**Point defects in crystals that contain silver: maximum shift of a host atom, outward shift of the neighbours and defect formation energy**

Below are 13 point defects in crystals that contain silver with their maximum shift of a host atom, outward shift of the neighbours and defect formation energy. All values come from PET-OMAD-S calculations run in UPET.

| crystal | crystal structure | defect | max. shift of a host atom (Å) | mean outward shift of neighbours (Å) | defect formation energy (eV) |
|---|---|---|---|---|---|
| LaAgSb2 | P4/nmm | La vacancy, cell of 31 atoms | 0.06 | -0.039 | 4.112 |
| Ti4Al5Ag | P4/mmm | Ti vacancy (site 2 of 2), cell of 39 atoms | 0.09 | -0.032 | 1.996 |
| Li3Ag3Sn2 | Pmm2 | Sn vacancy (site 1 of 2), −1% biaxial strain in the (001) plane, cell of 31 atoms | 0.15 | -0.022 | 1.498 |
| Ag3Au | I4/mmm | Ag vacancy (site 1 of 2), cell of 31 atoms | 0.05 | -0.038 | 0.937 |
| YAgAu4 | F-43m | Ag vacancy, cell of 23 atoms | 0.00 | -0.002 | 0.920 |
| Ni3Cu2AgSn2 | Cmmm | Sn-on-Cu antisite (next to 8 Ni and 4 Sn), cell of 32 atoms | 0.21 | 0.051 | 0.900 |
| InAgAu3 | P3m1 | Au vacancy (next to 2 Ag, 6 Au and 3 In), cell of 29 atoms | 0.39 | -0.153 | 0.783 |
| AlAg | Pm | Ag vacancy (site 4 of 4), cell of 31 atoms | 0.09 | -0.052 | 0.664 |
| Cu3AgPt | R3m | Ag-on-Pt antisite, cell of 35 atoms | 0.02 | 0.013 | 0.610 |
| Ag2PdO2 | Immm | Ag-on-Pd antisite, cell of 35 atoms | 0.34 | 0.309 | 0.529 |
| MgCdAg2 | Heusler | Cd-on-Mg antisite, cell of 32 atoms | 0.01 | 0.013 | 0.466 |
| In4CuAg | I422 | Ag-on-Cu antisite, cell of 24 atoms | 0.07 | 0.059 | -0.164 |
| MgAgSb | P4/nmm | Mg-on-Ag antisite, cell of 24 atoms | 0.22 | 0.034 | -0.445 |

We see no clear link between the defect formation energy and the maximum shift of a host atom among these crystals. Of all entries, the Au vacancy in InAgAu3 reaches the largest maximum shift of a host atom with 0.39 Å, while the Ag vacancy in YAgAu4 stays at 0.00 Å, the smallest value listed. Only neutral defects are considered. Their energies assume atoms are exchanged with the pure elements.